## Maximum shift of a host atom and outward shift of the neighbours in gallium vacancies

This table covers 9 gallium vacancies. For each, it gives the maximum shift of a host atom and outward shift of the neighbours. We calculated them with MACE-MPA-0 in MACE.

| crystal | crystal structure | defect | max. shift of a host atom (Å) | mean outward shift of neighbours (Å) |
|---|---|---|---|---|
| Ga6AsP5 | P3m1 | Ga vacancy (site 6 of 6), cell of 35 atoms | 0.4 | −0.321 |
| Al2GaSb3 | P3m1 | Ga vacancy (site 2 of 2), cell of 35 atoms | 0.3 | −0.268 |
| TaNbGa6 | C2/m | Ga vacancy (next to 8 Ga, 3 Nb and 1 Ta), cell of 23 atoms | 0.2 | −0.092 |
| GaMo3 | Pm-3n | Ga vacancy, cell of 31 atoms | 0.0 | −0.049 |
| LuGa3 | Cu3Au type | Ga vacancy, cell of 31 atoms | 0.1 | −0.035 |
| GaAlN2 | Cm | Ga vacancy (site 1 of 3), cell of 35 atoms | 0.2 | 0.187 |
| GaInO3 | R-3 | Ga vacancy, cell of 39 atoms | 0.2 | 0.193 |
| GaN | zinc blende | Ga vacancy, cell of 31 atoms | 0.2 | 0.204 |
| GaInN2 | P-4m2 | Ga vacancy, cell of 31 atoms | 0.3 | 0.267 |

The outward shift of the neighbours is largest for the Ga vacancy in GaInN2, at 0.267 Å. It is smallest for the Ga vacancy in Ga6AsP5, at −0.321 Å. We find no clear link between the outward shift of the neighbours and the maximum shift of a host atom here. A mean outward shift of the neighbours of 0.219 Å holds for the 3 crystals that contain nitrogen. The other crystals have a mean outward shift of the neighbours of −0.095 Å.